Here we compare 15 films with (001) faces by their electron affinity, band gap and ionisation energy. Every value comes from an HSE06 calculation in VASP. We take the structures as relaxed with r2SCAN and do not relax them again.

```
crystal       crystal structure             film  electron affinity (eV)  band gap (eV)  ionisation energy (eV)
GeO2(001)              P4_12_12            5.4 Å                    5.28           3.95                     9.2
TiO2(001)                  C2/m           12.5 Å                    3.89           4.02                     7.9
ScNbO4(001)                P2/c           10.1 Å                    3.16           4.58                     7.7
PbO2(001)                rutile            5.1 Å                    6.00           1.50                     7.5
CaC2(001)                I4/mmm           15.8 Å                    4.15           2.88                     7.0
YWN3(001)                  C2/c            8.7 Å                    3.60           2.57                     6.2
BaCeO3(001)                Pnma           12.4 Å                    2.04           4.05                     6.1
MgH2(001)                rutile           13.5 Å                    1.66           4.42                     6.1
In2AsP(001)               P2_13            3.7 Å                    3.35           2.49                     5.8
Cd3Se2S(001)               Immm           11.8 Å                    4.94           0.55                     5.5
RhPSe(001)                P2_13           11.6 Å                    4.77           0.69                     5.5
GeSn(001)                  Pmma  6.2 Å, H-capped                    3.94           1.38                     5.3
CdSb(001)                  Pbca            8.5 Å                    3.59           1.35                     4.9
PbS(001)              rock salt           14.9 Å                    3.28           1.37                     4.6
SnSe(001)             rock salt            6.0 Å                    3.10           1.47                     4.6
```

Where the ionisation energy is higher, the band gap tends to be larger too. Compare Cd3Se2S(001) with SnSe(001). The ionisation energy is higher for Cd3Se2S(001), 5.5 eV against 4.6 eV, and still the band gap of Cd3Se2S(001) is smaller: 0.55 eV against 1.47 eV. YWN3(001) and MgH2(001) have nearly the same ionisation energy, 6.2 eV and 6.1 eV, but clearly different band gaps, 2.57 eV and 4.42 eV. Among the crystals, 3 contain selenium. Their mean band gap is 0.90 eV, against 2.88 eV for all the others. The largest band gap belongs to ScNbO4(001) (4.58 eV) and the smallest to Cd3Se2S(001) (0.55 eV).